## Volume per atom and lattice parameter c of crystals of the NiAs type

The table lists the volume per atom and lattice parameter c of 10 crystals of the NiAs type, calculated with PBE+D3(BJ) in GPAW.

```
crystal  volume per atom (Å³)  c (Å)
GaS                      17.8   6.45
BaO                      20.7   6.62
SiC                       8.3   4.73
CdTe                     27.4   7.07
PtTe                     21.4   5.58
CuSe                     16.5   5.23
InTe                     29.6   7.58
GaN                       9.9   5.09
CdS                      20.2   6.40
GaSe                     20.5   6.69
```

The largest lattice parameter c in the table belongs to InTe (7.58 Å), the smallest lattice parameter c to SiC (4.73 Å). A larger lattice parameter c is, for most entries, accompanied by a larger volume per atom. The trend does not hold for GaS and PtTe. Although the lattice parameter c of GaS, 6.45 Å, is larger than that of PtTe, 5.58 Å, the volume per atom of GaS (17.8 Å³) is smaller than that of PtTe (21.4 Å³). Separating the 3 crystals that contain tellurium from the others gives mean lattice parameters c of 6.74 Å and 5.89 Å, respectively.